### A table of crystals of four elements with their band gap and effective electron mass

The following table collects the band gap and effective electron mass for 7 crystals of four elements. Every entry comes from a calculation with MS2 in GPAW 26.7.0. Before these calculations, the crystal structures had been relaxed with LDA.

| crystal | band gap (eV) | electron mass (mₑ) |
|---|---|---|
| Al2GaInO6 (Cm) | 3.136 | 0.31 |
| Ba2CuBrO2 (R-3m) | 2.542 | 0.87 |
| Al2GaInSe6 (Cm) | 1.832 | 0.28 |
| YScInN3 (Imm2) | 1.429 | 0.40 |
| YScGaN3 (Imm2) | 1.220 | 0.36 |
| AlGaSbAs (P3m1) | 0.756 | 0.17 |
| NaTaSeS (P-6m2) | 0.696 | 0.48 |

The largest effective electron mass in the table belongs to Ba2CuBrO2 (0.87 mₑ). The smallest belongs to AlGaSbAs (0.17 mₑ). The effective electron mass and the band gap do not seem to follow each other here in any clear way. Splitting the table helps here. The 4 crystals that contain gallium average 0.28 mₑ in effective electron mass, while the rest average 0.58 mₑ.